# Shear modulus, minimum optical phonon frequency and volume per atom for a set of crystals that contain selenium

The table lists the shear modulus, minimum optical phonon frequency and volume per atom of 6 crystals that contain selenium, calculated with MACE-MPA-0+D3(BJ) in MACE 0.3.16.

| crystal | shear modulus (GPa) | min. optical phonon at Γ (cm⁻¹) | volume per atom (Å³) |
|---|---|---|---|
| Hf3PtSe5S3 (P3m1) | 22 | 13.09 | 22.5 |
| Ga2Tl2TeSe3 (P3m1) | 10 | 14.06 | 27.8 |
| GeSn2Se6 (P-31m) | 15 | 41.16 | 24.4 |
| InSe (R3m) | 14 | 42.91 | 30.2 |
| Bi2Sb2Te3Se3 (C2/m) | 16 | 43.98 | 30.1 |
| ZrHfSeO3 (Pmm2) | 43 | 73.22 | 16.1 |

ZrHfSeO3 has the highest shear modulus in the table, 43 GPa, and Ga2Tl2TeSe3 the lowest, 10 GPa. The shear modulus mostly falls as the volume per atom rises: a larger volume per atom tends to come with a lower shear modulus. InSe goes against this: its volume per atom is larger than that of Ga2Tl2TeSe3 (30.2 Å³ against 27.8 Å³), yet its shear modulus is higher (14 GPa against 10 GPa).